# Minimum direct gaps for a set of crystals that contain oxygen

For 11 crystals that contain oxygen, we calculated the minimum direct gaps with WC as implemented in GPAW. Structural relaxation was carried out earlier with a separate method, PBEsol. The column for mean atomic mass is derived from the formula, not from the calculations.

```
crystal           structure  mean atomic mass (u)  minimum direct gap (eV)
HfO2                 P2_1/c                  70.2                    4.020
BiPO4                I4_1/a                  50.7                    3.553
Si2SnO6                C222                  30.1                    3.328
TaAlO4                P-4m2                  45.3                    3.018
Nb2O5                  Pmmn                  38.0                    2.872
TiO2                   Pbcn                  26.6                    2.702
HfPbO3     cubic perovskite                  86.7                    2.345
AlGaCu2O4             P-3m1                  36.0                    2.122
Ca4PdO6                R-3c                  33.0                    1.883
MgZnSn2O4                Pm                  48.9                    1.619
GaInO3                 C2/m                  46.5                    1.383
```

The mean atomic mass does not follow the minimum direct gap in any clear way here. Of all crystals listed, HfO2 has the largest minimum direct gap (4.020 eV), while GaInO3 has the smallest minimum direct gap (1.383 eV).